Effective electron mass and band gap in a set of crystals that contain fluorine

For this report, the effective electron mass and band gap of 6 crystals that contain fluorine were calculated with r2SCAN using VASP 6.6.1, and the results are collected in the following table. The crystal structures used here had already been relaxed with r2SCAN+D3(BJ) before these calculations were carried out. The mean atomic mass is included for comparison, and it is obtained from the chemical formula rather than from the calculations.

```json
[
  {"crystal": "SiF4", "structure": "C2/c", "electron mass (mₑ)": 0.625, "mean atomic mass (u)": 20.82, "band gap (eV)": 8.9},
  {"crystal": "SF6", "structure": "Im-3m", "electron mass (mₑ)": 0.957, "mean atomic mass (u)": 20.86, "band gap (eV)": 7.0},
  {"crystal": "GeF4", "structure": "C2/c", "electron mass (mₑ)": 0.704, "mean atomic mass (u)": 29.72, "band gap (eV)": 6.5},
  {"crystal": "SnF4", "structure": "C2/c", "electron mass (mₑ)": 0.519, "mean atomic mass (u)": 38.94, "band gap (eV)": 4.0},
  {"crystal": "SnH4N2F2", "structure": "C2/m", "electron mass (mₑ)": 0.409, "mean atomic mass (u)": 20.97, "band gap (eV)": 3.8},
  {"crystal": "PbF4", "structure": "C2/c", "electron mass (mₑ)": 0.466, "mean atomic mass (u)": 56.64, "band gap (eV)": 1.9}
]
```

The two ends of the range of band gap are SiF4, with the largest band gap of 8.9 eV, and PbF4, with the smallest band gap of 1.9 eV. The band gap and the mean atomic mass appear to be inversely linked, since a larger band gap generally comes with a lower mean atomic mass in this set. One exception can be seen when comparing GeF4 with SnH4N2F2. Although GeF4 has the larger band gap (6.5 eV against 3.8 eV), its mean atomic mass of 29.72 u is higher than that of SnH4N2F2, which is 20.97 u. In the series SiF4 8.9 eV, GeF4 6.5 eV, SnF4 4.0 eV, PbF4 1.9 eV, only one element changes as it moves down a group of the periodic table, and the band gap falls at each step.